## Results for films with (010) faces: density of states near the Fermi level and work function

Below: density of states near the Fermi level and work function for 12 films with (010) faces, as calculated with PBE in CP2K. Structures used here came from an earlier relaxation with LDA.

| crystal | crystal structure | film | DOS within 0.2 eV of the Fermi level (states/eV per atom) | work function (eV) |
|---|---|---|---|---|
| TiSi(010) | Cmmm | 6.1 Å | 0.7 | 3.64 |
| TiTaGe2(010) | Amm2 | 7.5 Å | 0.8 | 3.78 |
| NiPdGe2(010) | Pmc2_1 | 17.8 Å | 0.4 | 4.27 |
| TaMo4(010) | Fmmm | 4.5 Å | 1.0 | 4.28 |
| NbWB2(010) | Amm2 | 9.6 Å | 0.6 | 4.38 |
| Al2CoCu(010) | Cmmm | 14.0 Å | 0.7 | 4.39 |
| TiSi2(010) | Fddd | 4.1 Å | 0.7 | 4.56 |
| NbW(010) | Cmmm | 9.0 Å | 0.9 | 4.60 |
| TiTaW2(010) | Cmm2 | 6.8 Å | 1.2 | 4.77 |
| Si4GeC(010) | Imm2 | 7.3 Å | 0.2 | 4.79 |
| NiGe(010) | Pnma | 3.4 Å | 0.8 | 4.82 |
| PdPtSi2(010) | Pmc2_1 | 5.9 Å | 0.5 | 4.99 |

At the top of the range for work function stood PdPtSi2(010) with 4.99 eV, and at the bottom stood TiSi(010) with 3.64 eV. No clear relation between the density of states near the Fermi level and the work function was seen in this table. Mean work function: 4.19 eV for the 4 crystals that contain titanium, 4.56 eV for the others.